Values of lattice parameter a and maximum atomic spin moment for crystals of space group P-6m2

For 6 crystals of space group P-6m2, the table gives the lattice parameter a and maximum atomic spin moment, all calculated in the unnamed plane-wave code at the LDA level.

| crystal | a (Å) | max. spin moment of an atom (μB) |
|---|---|---|
| TiReS4 | 3.222 | 0.000 |
| ZrVS4 | 3.319 | 0.367 |
| ZrReS4 | 3.343 | 0.000 |
| NiAu2Pt | 2.742 | 0.312 |
| TaReW2S8 | 3.175 | 0.000 |
| Co2Pd2SiGe | 4.072 | 0.304 |

There is no clear connection between the maximum atomic spin moment and the lattice parameter a for these crystals. The mean maximum atomic spin moment is 0.000 μB across the 3 crystals that contain rhenium, compared with 0.328 μB across the others.